# The elastic constant C44, heat capacity at 300 K and entropy at 298 K of elemental crystals from calculations

We use Quantum ESPRESSO 7.5 with PBE to calculate the elastic constant C44, heat capacity at 300 K and entropy at 298 K of 9 elemental crystals. The table shows the results.

```
crystal        C44 (GPa)  isobaric heat capacity at 300 K (J/(K·mol of atoms))  entropy at 298 K (J/(K·mol of atoms))
C (diamond)        560.8                                                   6.4                                      2
Be (hcp)           164.9                                                  15.8                                      9
W (bcc)            143.6                                                  24.2                                     34
Cr (bcc)            98.8                                                  22.8                                     23
Si (diamond)        74.8                                                  20.1                                     20
Si (P6_3/mmc)       48.7                                                  20.1                                     20
Mg (hcp)            17.7                                                  24.6                                     32
Pb (fcc)            15.8                                                  26.7                                     64
Li (fcc)            11.4                                                  23.6                                     27
```

At 560.8 GPa, the elastic constant C44 of C is the highest elastic constant C44 in the table. The lowest elastic constant C44 belongs to Li, with 11.4 GPa. Crystals with a higher heat capacity at 300 K tend to have a lower elastic constant C44. Compared with Si (P6_3/mmc), W goes against the trend. It has a higher heat capacity at 300 K, 24.2 J/(K·mol of atoms) instead of 20.1 J/(K·mol of atoms), and still its elastic constant C44 of 143.6 GPa is higher than the 48.7 GPa of Si (P6_3/mmc). Mg and Li also break the trend. The heat capacity at 300 K of Mg is higher (24.6 J/(K·mol of atoms) versus 23.6 J/(K·mol of atoms)), yet Mg has a higher elastic constant C44, 17.7 GPa against 11.4 GPa.